Each row gives one of 6 point defects in crystals that contain gallium. The columns hold the maximum atomic spin moment and gap between filled and empty levels, as calculated with PBE+D3(BJ) in VASP 6.6.1.

| crystal | crystal structure | defect | max. spin moment of an atom (μB) | gap between filled and empty levels (eV) |
|---|---|---|---|---|
| Ga3InSe3S | P3m1 | Se-on-In antisite, cell of 32 atoms | 0.318 | 0.05 |
| Ga2SeS | P-6m2 | Se-on-Ga antisite (next to 1 Ga and 3 S), cell of 32 atoms | 0.288 | 0.00 |
| GaSe | R3m | Se-on-Ga antisite (site 2 of 2), −1% biaxial strain in the (0001) plane, cell of 28 atoms | 0.251 | 0.00 |
| Ga4Se3S | P3m1 | Fe-doped, +2% biaxial strain in the (0001) plane, cell of 32 atoms | 2.825 | 0.00 |
| GaInS2 | P6_3mc | Co-doped, cell of 32 atoms | 1.686 | 0.09 |
| Ga4TeSe2S | P3m1 | Te-on-Ga antisite (site 2 of 4), cell of 32 atoms | 0.268 | 0.08 |

No clear link between maximum atomic spin moment and gap between filled and empty levels appears here.